Here we look at 15 films with (110) faces that contain iodine. Their electron affinity, mean nearest-neighbour distance and band gap, given in the table, come from calculations with PBEsol carried out in VASP.

\begin{tabular}{lrrrrr}
\hline
crystal & crystal structure & film & electron affinity (eV) & mean nearest-neighbour distance (Å) & band gap (eV) \\
\hline
Li3Ag2I5(110) & – & 10 Å, Ag at the surface & 4.17 & 2.87 & 1.7 \\
CsI(110) & rock salt & 10.8 Å & 1.62 & 3.72 & 3.6 \\
LiI(110) & rock salt & 8.4 Å & 2.12 & 2.76 & 3.7 \\
NaI(110) & rock salt & 6.8 Å & 2.44 & 3.14 & 3.0 \\
CsTl2I3(110) & – & 10 Å, Tl at the surface & 3.89 & 3.63 & 1.8 \\
CsTlICl(110) & P4mm & 6.8 Å & 1.64 & 3.07 & 3.3 \\
Cs2SnI4Br2(110) & Imm2 & 13.2 Å & 5.15 & 2.99 & 0.5 \\
Sn2IF3(110) & Cmcm & 8.1 Å & 2.82 & 2.33 & 2.7 \\
In2Tl3I5(110) & – & 15 Å, In at the surface & 4.13 & 3.47 & 0.9 \\
Ag3IBr2(110) & I4/mmm & 8.7 Å & 4.40 & 2.81 & 0.9 \\
TlI(110) & – & 15 Å, Tl at the surface & 3.92 & 3.50 & 1.5 \\
Li3Cu2I5(110) & – & 10 Å, Cu at the surface & 4.20 & 2.71 & 1.5 \\
AgI(110) & rock salt & 8.5 Å & 4.15 & 2.84 & 1.0 \\
CsRb2I3(110) & – & 10 Å, Rb at the surface & 2.06 & 3.78 & 3.0 \\
Rb2Tl3I5(110) & – & 15 Å, Rb at the surface & 2.96 & 3.58 & 1.8 \\
\hline
\end{tabular}

As a rule, though not without exceptions, a larger band gap goes together with a smaller electron affinity in this table. One exception is Li3Cu2I5(110) compared with In2Tl3I5(110). Its band gap of 1.5 eV exceeds the 0.9 eV of In2Tl3I5(110), while its electron affinity of 4.20 eV is larger than the 4.13 eV of In2Tl3I5(110). Among the crystals, 3 contain silver. Their mean electron affinity is 4.24 eV, against 3.08 eV for the others.